Crystals with the rock-salt structure: maximum zone-centre phonon frequency without LO shift, Fermi velocity and lattice parameter a

The table lists maximum zone-centre phonon frequency without LO shift, Fermi velocity and lattice parameter a for 15 crystals with the rock-salt structure. All values were calculated at the PBEsol level with GPAW.

```json
[
  {"crystal": "VH", "max. phonon at Γ, no LO shift (cm⁻¹)": 1041.3, "mean Fermi velocity (×10⁵ m/s)": 3.06, "a (Å)": 3.91},
  {"crystal": "NiH", "max. phonon at Γ, no LO shift (cm⁻¹)": 612.3, "mean Fermi velocity (×10⁵ m/s)": 4.33, "a (Å)": 3.67},
  {"crystal": "TaB", "max. phonon at Γ, no LO shift (cm⁻¹)": 600.9, "mean Fermi velocity (×10⁵ m/s)": 6.33, "a (Å)": 4.57},
  {"crystal": "CrC", "max. phonon at Γ, no LO shift (cm⁻¹)": 492.8, "mean Fermi velocity (×10⁵ m/s)": 2.79, "a (Å)": 4.03},
  {"crystal": "ZrO", "max. phonon at Γ, no LO shift (cm⁻¹)": 402.2, "mean Fermi velocity (×10⁵ m/s)": 8.09, "a (Å)": 4.53},
  {"crystal": "TaSi", "max. phonon at Γ, no LO shift (cm⁻¹)": 370.2, "mean Fermi velocity (×10⁵ m/s)": 6.50, "a (Å)": 5.11},
  {"crystal": "InC", "max. phonon at Γ, no LO shift (cm⁻¹)": 356.0, "mean Fermi velocity (×10⁵ m/s)": 7.94, "a (Å)": 4.76},
  {"crystal": "NiO", "max. phonon at Γ, no LO shift (cm⁻¹)": 328.7, "mean Fermi velocity (×10⁵ m/s)": 3.61, "a (Å)": 4.12},
  {"crystal": "CeN", "max. phonon at Γ, no LO shift (cm⁻¹)": 318.0, "mean Fermi velocity (×10⁵ m/s)": 2.30, "a (Å)": 4.99},
  {"crystal": "VO", "max. phonon at Γ, no LO shift (cm⁻¹)": 249.3, "mean Fermi velocity (×10⁵ m/s)": 4.42, "a (Å)": 4.15},
  {"crystal": "ZrAs", "max. phonon at Γ, no LO shift (cm⁻¹)": 241.5, "mean Fermi velocity (×10⁵ m/s)": 7.41, "a (Å)": 5.40},
  {"crystal": "ScSb", "max. phonon at Γ, no LO shift (cm⁻¹)": 222.5, "mean Fermi velocity (×10⁵ m/s)": 6.85, "a (Å)": 5.80},
  {"crystal": "TiBi", "max. phonon at Γ, no LO shift (cm⁻¹)": 217.2, "mean Fermi velocity (×10⁵ m/s)": 2.98, "a (Å)": 5.68},
  {"crystal": "InAs", "max. phonon at Γ, no LO shift (cm⁻¹)": 124.0, "mean Fermi velocity (×10⁵ m/s)": 8.61, "a (Å)": 5.64},
  {"crystal": "LaBi", "max. phonon at Γ, no LO shift (cm⁻¹)": 109.7, "mean Fermi velocity (×10⁵ m/s)": 5.28, "a (Å)": 6.56}
]
```

Lattice parameter a: maximum 6.56 Å for LaBi, minimum 3.67 Å for NiH. A higher maximum zone-centre phonon frequency without LO shift mostly goes with a smaller lattice parameter a. TaSi departs from the tendency relative to VO: maximum zone-centre phonon frequency without LO shift 370.2 cm⁻¹ against 249.3 cm⁻¹, lattice parameter a 5.11 Å against 4.15 Å. Its lattice parameter a is thus larger although its maximum zone-centre phonon frequency without LO shift is higher. For the 3 entries that contain oxygen, the mean lattice parameter a is 4.27 Å. It is 5.01 Å for all other entries.